**Crystals of three elements: calculated density, volume per atom and formation energy**

Listed below are 8 crystals of three elements together with their density, volume per atom and formation energy. These quantities were computed at the r2SCAN level, and the unnamed code was used for all calculations.

```
crystal,structure,density (g/cm³),volume per atom (Å³),formation energy (eV/atom)
Ta3WSi8,C2,9.020,14.59,-0.12
HfSnO4,Cmmm,8.092,12.35,-2.81
LaRh3Si2,P6/mmm,8.401,16.60,-1.08
GaCuSe2,I-42d,5.542,21.81,-0.58
Al6PtRu5,C2/m,8.944,13.34,-0.84
TiW5N6,P-31m,14.615,9.95,-0.53
Sc6As2S,C2/m,4.094,20.35,-1.24
Rb3Na2Br5,I4/mmm,3.210,36.31,-1.94
```

Of all entries, Rb3Na2Br5 shows the largest volume per atom (36.31 Å³) and TiW5N6 the smallest (9.95 Å³). On the whole, crystals with a higher density are found to have a smaller volume per atom. This tendency does not hold for Ta3WSi8 and HfSnO4. Although Ta3WSi8 has the higher density of the two (9.020 g/cm³ against 8.092 g/cm³), its volume per atom, 14.59 Å³, is larger than that of HfSnO4, 12.35 Å³. Since the density is the mean atomic mass divided by the volume per atom, the larger volume per atom of Ta3WSi8 is compensated by its heavier atoms. With a mean atomic mass of 79.3 u against 60.2 u for HfSnO4, Ta3WSi8 is therefore the denser of the two.